Densities of states near the Fermi level of crystals of space group Pmmm

For this report, 11 crystals of space group Pmmm were studied. Their densities of states near the Fermi level, as calculated with LDA in FLEUR MaX-R8.1, are shown in the table. Before these calculations, the crystal structures were relaxed with PBEsol, which is another method. Unlike the other columns, the mean atomic mass was not calculated in the runs but simply worked out from the formula.

```
crystal     mean atomic mass (u)  DOS within 0.2 eV of the Fermi level (states/eV per atom)
HfTa3Si4                  104.21                                                       0.43
Fe2CoPt                    91.43                                                       1.38
CoNiMo2                    77.38                                                       0.76
FeCoCuPd                   71.19                                                       0.86
Fe2CoPd                    69.26                                                       1.13
ZrNbMo2Si4                 61.05                                                       0.58
Fe2CoNi                    57.33                                                       1.51
Mn2CoNi                    56.88                                                       1.69
ZrVSi2                     49.58                                                       0.74
TiNbMo2N4                  48.59                                                       0.59
Ti4CN3                     30.69                                                       0.39
```

For this set of crystals, the density of states near the Fermi level does not follow the mean atomic mass in any obvious way. These results do not show whether each crystal can be produced in practice, and some of the structures exist only on paper.